The following table reports calculated mean nearest-neighbour distance and density for 10 crystals of two elements. The calculations were made with MACE-MPA-0, and MACE 0.3.16 was used throughout. Unlike the other columns, the mean atomic mass requires no calculation, being fixed by the formula.

| crystal | structure | mean atomic mass (u) | mean nearest-neighbour distance (Å) | density (g/cm³) |
|---|---|---|---|---|
| VO2 | C2/m | 27.6 | 1.821 | 3.81 |
| TiS | rock salt | 40.0 | 2.441 | 4.56 |
| Si5Sn3 | Amm2 | 62.1 | 2.481 | 4.02 |
| ZnAg | P4/mmm | 86.6 | 2.754 | 8.94 |
| Sb2Se3 | Pnma | 96.1 | 2.669 | 5.15 |
| GeSn3 | P-4m2 | 107.2 | 2.733 | 5.51 |
| La3Al | Cu3Au type | 110.9 | 3.523 | 5.96 |
| TbTe | rock salt | 143.3 | 3.089 | 8.07 |
| InAu2 | P6_3/mmc | 169.6 | 2.839 | 14.22 |
| Bi7Sb | R3m | 198.1 | 3.049 | 9.01 |

The values of density lie between 3.81 g/cm³, found for VO2, and 14.22 g/cm³, found for InAu2. In general, a higher mean atomic mass is accompanied by a higher density, though the relation is not strict. Compare GeSn3 and ZnAg: the mean atomic mass is higher for GeSn3 (107.2 u against 86.6 u), whereas the density of GeSn3 is lower (5.51 g/cm³ against 8.94 g/cm³). This does not follow the tendency. GeSn3 is less dense than ZnAg despite its heavier atoms. The reason is the larger space each atom occupies in GeSn3, 32.3 Å³ as opposed to 16.1 Å³.